Density of states near the Fermi level and mean nearest-neighbour distance of crystals of space group Cmcm: calculated values

The density of states near the Fermi level and mean nearest-neighbour distance of 9 crystals of space group Cmcm have been calculated with r2SCAN+SOC, using the unnamed plane-wave code. The results are collected in the following table.

```
crystal  DOS within 0.2 eV of the Fermi level (states/eV per atom)  mean nearest-neighbour distance (Å)
ThAl                                                         0.960                               2.9090
ThGa                                                         0.856                               2.8743
ThIr                                                         0.574                               2.9094
TiCu2                                                        0.511                               2.5607
VGa                                                          0.472                               2.5276
NiCu2                                                        0.448                               2.4686
TaSi2                                                        0.366                               2.5133
ScSi2                                                        0.352                               2.5718
TiSi2                                                        0.248                               2.4890
```

Crystals with a higher density of states near the Fermi level tend to have a larger mean nearest-neighbour distance as well. An exception is found in VGa and ScSi2: the density of states near the Fermi level of VGa is higher (0.472 states/eV per atom against 0.352 states/eV per atom), yet its mean nearest-neighbour distance is smaller (2.5276 Å against 2.5718 Å). The smallest mean nearest-neighbour distance was calculated for NiCu2 and the largest for ThIr, with values of 2.4686 Å and 2.9094 Å respectively.